Results for crystals that contain tin: volume per atom, density and formation energy

The table lists the volume per atom, density and formation energy of 13 crystals that contain tin, calculated with rev-vdW-DF2 in VASP. Mean atomic masses are given by the formula of each crystal and are not calculated results.

```
crystal      structure  volume per atom (Å³)  density (g/cm³)  mean atomic mass (u)  formation energy (eV/atom)
Pt2SnSb2Te6        R3m                 27.63             8.29                138.00                       −0.14
SnTe              Cmcm                 31.85             6.42                123.16                       −0.28
ZrSnTe4           P2/m                 31.76             6.28                120.06                       −0.46
WSnSe4           P-6m2                 23.10             7.41                103.07                       −0.21
SnSe         NiAs type                 27.68             5.93                 98.84                       −0.41
WSn3Se5S3         P3m1                 23.65             6.03                 85.92                       −0.33
GeSn2Se4S2        P3m1                 24.09             5.29                 76.67                       −0.31
PtSn3SeS7         P3m1                 22.42             5.28                 71.22                       −0.47
SiSn3Se4S4       P-3m1                 23.34             4.91                 69.03                       −0.38
ZrWSnS6           P3m1                 20.90             5.17                 65.13                       −0.89
TiSn2SeS5         P3m1                 22.21             4.36                 58.28                       −0.76
ZnGeSn2O4         P4mm                 16.84             5.42                 54.93                       −1.29
Si6Ge3Sn2C5       P3m1                 15.42             4.60                 42.74                        0.27
```

The density and the mean atomic mass mostly rise together: crystals with a higher density usually show a higher mean atomic mass. ZnGeSn2O4 and SiSn3Se4S4 go against this tendency: ZnGeSn2O4 has the higher density of the two (5.42 g/cm³ against 4.91 g/cm³), yet its mean atomic mass, 54.93 u, is lower than that of SiSn3Se4S4, 69.03 u. The volume per atom of SiSn3Se4S4 is 23.34 Å³, while that of ZnGeSn2O4 is 16.84 Å³. This difference outweighs the heavier atoms of SiSn3Se4S4 and makes it the less dense crystal. The density ranges from 4.36 g/cm³ for TiSn2SeS5 to 8.29 g/cm³ for Pt2SnSb2Te6. Averaged over the 3 crystals that contain tellurium, the density is 7.00 g/cm³. Over the remaining crystals it is 5.44 g/cm³.

Whether every one of these crystals can actually be made is not settled by such calculations. Some are known only on paper.